Below you will find surface energy and mean nearest-neighbour distance of 16 films with (110) faces. The numbers come from LDA calculations run in VASP.

```
crystal       crystal structure    film  surface energy (J/m²)  mean nearest-neighbour distance (Å)
CdTe(110)           zinc blende  11.4 Å                   0.36                               2.7489
Cd2SeS(110)              P4/mmm  10.9 Å                   0.40                               2.6673
InSb(110)           zinc blende  11.4 Å                   0.53                               2.7867
CeTe(110)             CsCl type   8.0 Å                   0.78                               3.1917
SrSi2(110)             I4_1/amd   6.1 Å                   0.86                               2.5761
Mg2Ge(110)         antifluorite  13.5 Å                   0.89                               2.7007
MgAg(110)             CsCl type   6.9 Å                   1.03                               2.7590
CuAsN2(110)               I-42d   4.8 Å                   1.04                               1.8298
Si2Sn(110)             I4_1/amd   3.5 Å                   1.04                               2.4187
TiAu4(110)                 I4/m   4.5 Å                   1.55                               2.6850
MgO(110)            zinc blende   8.0 Å                   1.60                               1.9088
SiO2(110)                rutile  11.8 Å                   1.63                               1.7239
AlNi(110)             CsCl type  10.0 Å                   1.88                               2.4179
MnZn2Ni(110)             P4/mmm   5.6 Å                   2.02                               2.4281
NbAs(110)                I4_1md   7.3 Å                   2.30                               2.5201
MnCo2Si(110)            Heusler   7.8 Å                   2.54                               2.3268
```

For mean nearest-neighbour distance, the range runs from 1.7239 Å for SiO2(110) up to 3.1917 Å for CeTe(110). In most cases a higher surface energy goes along with a smaller mean nearest-neighbour distance. The trend breaks for NbAs(110) and CuAsN2(110). With 2.30 J/m² against 1.04 J/m², the surface energy of NbAs(110) is higher, while its mean nearest-neighbour distance of 2.5201 Å is larger than the 1.8298 Å of CuAsN2(110). A further case is MgAg(110). With 1.03 J/m², it has the higher surface energy compared with 0.40 J/m² for Cd2SeS(110), yet its mean nearest-neighbour distance of 2.7590 Å is larger than the 2.6673 Å found for Cd2SeS(110). MgAg(110) and CuAsN2(110) have nearly the same surface energy (1.03 J/m² and 1.04 J/m²), but their values for mean nearest-neighbour distance differ clearly: 2.7590 Å against 1.8298 Å.